The table below lists the ionisation energy and band gap of 8 films that contain germanium, which we calculate with PBEsol+D3 in GPAW 26.7.0. All structures come from a prior relaxation with PBEsol.

| crystal | crystal structure | film | ionisation energy (eV) | band gap (eV) |
|---|---|---|---|---|
| SnGeSiC(11-20) | P3m1 | 7.4 Å | 4.61 | 0.27 |
| SiGeO4(100) | P-42_1m | 4.3 Å | 8.68 | 3.21 |
| MgGeAs2(010) | Pna2_1 | 12.6 Å | 5.21 | 1.05 |
| Ge3N4(0001) | P6_3/m | 6.2 Å | 6.13 | 1.22 |
| Si2GeSnC2(010) | Cm | 6.9 Å | 4.82 | 0.24 |
| Ge2SiN4(010) | P2_1/m | 7.6 Å | 5.91 | 1.03 |
| ZnGeN2(100) | Pna2_1 | 8.2 Å | 5.65 | 1.20 |
| Na2ZnGeO4(010) | C222_1 | 7.7 Å | 4.91 | 2.40 |

SiGeO4(100) shows the largest band gap in the table, at 3.21 eV, while Si2GeSnC2(010) has the smallest, at 0.24 eV. As a rule, where the band gap is larger, the ionisation energy is higher too. The tendency does not hold for Na2ZnGeO4(010) and Ge2SiN4(010). With 2.40 eV against 1.03 eV, Na2ZnGeO4(010) has the larger band gap, yet its ionisation energy (4.91 eV) is lower than that of Ge2SiN4(010) (5.91 eV).